The mean nearest-neighbour distance and electron–phonon coupling constant of crystals of two elements

For this report I calculated the mean nearest-neighbour distance and electron–phonon coupling constant of 13 crystals of two elements with r2SCAN, using the unnamed plane-wave code, and the results are collected in the table. The column with the mean atomic mass only depends on the formula, so it is not a calculated result.

```
crystal             mean atomic mass (u)  mean nearest-neighbour distance (Å)  electron–phonon coupling λ
PdPt2 (I4/mmm)                       166                                 2.77                        0.51
TiIr3 (Cu3Au type)                   156                                 2.72                        0.44
Ag2Au (Cmcm)                         138                                 2.89                        0.18
IrRu3 (P6_3/mmc)                     124                                 2.65                        0.43
TiIn (Pmma)                           81                                 2.90                        0.41
NiRu (P4/nmm)                         80                                 2.52                        0.46
Nb2Si (CdI2 type)                     71                                 2.53                        0.44
NaIn (Fd-3m)                          69                                 3.17                        0.23
Cu3Ge (Cu3Au type)                    66                                 2.60                        0.33
AlRu (WC type)                        64                                 2.55                        0.32
Al3Ru2 (I4/mmm)                       57                                 2.54                        0.16
V7Cu (Im-3m)                          53                                 2.56                        1.11
LaAl4 (I4/mmm)                        49                                 2.75                        0.54
```

The electron–phonon coupling constant ranges from 0.16 for Al3Ru2 to 1.11 for V7Cu. For these crystals, knowing the mean nearest-neighbour distance does not tell me much about the electron–phonon coupling constant. Although the mean nearest-neighbour distance of Al3Ru2 (2.54 Å) hardly differs from that of V7Cu (2.56 Å), the electron–phonon coupling constant is 0.16 in one case and 1.11 in the other.